The table lists the calculated elastic constant C13 and electronic permittivity of 7 crystals of space group R-3m. All values were obtained with PBE in Quantum ESPRESSO 7.5.

\begin{tabular}{lrr}
\hline
crystal & C13 (GPa) & electronic relative permittivity \\
\hline
MgGeN2 & 46.6 & 6.499 \\
LiAlO2 & 28.5 & 3.108 \\
NaAlO2 & 42.3 & 2.955 \\
LiScF4 & 36.1 & 2.478 \\
AgHF2 & 35.0 & 2.333 \\
LiHF2 & 26.1 & 1.893 \\
NaHF2 & 24.7 & 1.701 \\
\hline
\end{tabular}

In general, a higher elastic constant C13 is accompanied by a higher electronic permittivity. An exception to this trend is LiScF4: its elastic constant C13 is higher than that of LiAlO2 (36.1 GPa vs 28.5 GPa), yet its electronic permittivity is lower (2.478 vs 3.108). When the crystals are divided according to whether they contain hydrogen, the mean elastic constant C13 is 28.6 GPa for the 3 that do and 38.4 GPa for those that do not. The elastic constant C13 ranges from 24.7 GPa for NaHF2 to 46.6 GPa for MgGeN2.